**Density of states near the Fermi level, lattice parameter c and mean nearest-neighbour distance of crystals of space group P-62m that contain silicon from calculation**

The table below collects the calculated density of states near the Fermi level, lattice parameter c and mean nearest-neighbour distance of 8 crystals of space group P-62m that contain silicon, obtained with rev-vdW-DF2 in CP2K.

| crystal | DOS within 0.2 eV of the Fermi level (states/eV per atom) | c (Å) | mean nearest-neighbour distance (Å) |
|---|---|---|---|
| TiTaSi | 0.9 | 3.54 | 2.574 |
| TiNbSi | 0.9 | 3.55 | 2.582 |
| ZrTiSi | 0.7 | 3.70 | 2.668 |
| HfTiSi | 0.6 | 3.66 | 2.648 |
| Pd2Si | 0.2 | 3.49 | 2.485 |
| ScAgSi | 0.2 | 4.00 | 2.674 |
| YAgSi | 0.2 | 4.18 | 2.782 |
| LuAgSi | 0.1 | 4.12 | 2.732 |

Across the table, the mean nearest-neighbour distance is largest for YAgSi (2.782 Å) and smallest for Pd2Si (2.485 Å). Sorted by lattice parameter c, the crystals stand in exactly the same order as sorted by mean nearest-neighbour distance, without exception.